**Crystals that contain lithium: minimum direct gaps**

Below you find the minimum direct gaps of 9 crystals that contain lithium. None of these values were measured. They were calculated with r2SCAN in Quantum ESPRESSO. Before these calculations, the structures were relaxed. The method used for that step was PBE. The average atomic mass is given for reference. It follows from the formula of each crystal.

| crystal | structure | mean atomic mass (u) | minimum direct gap (eV) |
|---|---|---|---|
| LiNiIO6 | P312 | 32.1 | 1.422 |
| Li5CuSO2 | P4/mmm | 18.0 | 2.685 |
| Li2AgF3 | P6_3/mcm | 29.8 | 2.409 |
| Li4AgCl5 | I4/mmm | 31.3 | 4.364 |
| Li3CuB4C4 | P2/m | 14.6 | 0.459 |
| Li4AgI5 | I4/mmm | 77.0 | 3.340 |
| Li3AgO3 | P4_2/mnm | 25.2 | 1.692 |
| NaLiCl2 | P4/mmm | 25.2 | 6.178 |
| LiC | Immm | 9.5 | 3.922 |

Which crystal has the largest minimum direct gap? The answer is NaLiCl2, with 6.178 eV. The smallest minimum direct gap is found for Li3CuB4C4, with 0.459 eV. The mean atomic mass does not rise or fall in any clear way with the minimum direct gap. For these crystals, the two seem unrelated. Take the 3 crystals that contain oxygen. Their minimum direct gap averages 1.933 eV. The other crystals average 3.445 eV.